### Reading a table of mean nearest-neighbour distance and surface energy for films with (110) faces

We calculated the mean nearest-neighbour distance and surface energy of 8 films with (110) faces with PET-OMAD-S, running the calculations in UPET. The table gathers the results.

\begin{tabular}{lrrrr}
\hline
crystal & crystal structure & film & mean nearest-neighbour distance (Å) & surface energy (J/m²) \\
\hline
Sn(110) & I4\_1/amd & 6.3 Å & 2.980 & 0.641 \\
PbSe(110) & rock salt & 11.0 Å & 2.948 & 0.501 \\
LiGa2Ru(110) & Heusler & 4.3 Å & 2.518 & 1.022 \\
Al2CuRu(110) & Cmme & 8.7 Å & 2.489 & 1.808 \\
CuSnP2(110) & I-42d & 3.9 Å & 2.283 & 0.763 \\
ZrHfC2(110) & P4/mmm & 4.7 Å & 2.195 & 1.839 \\
SnSiO4(110) & I4\_1/amd & 11.6 Å & 1.722 & 1.189 \\
Si2N2O(110) & Cmc2\_1 & 18.8 Å & 1.663 & 1.922 \\
\hline
\end{tabular}

In this table, mean nearest-neighbour distance and surface energy tend to pull against each other, with a larger mean nearest-neighbour distance in most cases pairing with a lower surface energy. Sn(110) and PbSe(110) run against this tendency. Sn(110) has the larger mean nearest-neighbour distance of the two (2.980 Å and 2.948 Å), while its surface energy is higher (0.641 J/m² and 0.501 J/m²). A close match in mean nearest-neighbour distance does not mean a close match in surface energy. With 2.518 Å and 2.489 Å, LiGa2Ru(110) and Al2CuRu(110) are nearly equal in mean nearest-neighbour distance, yet their surface energy is 1.022 J/m² and 1.808 J/m².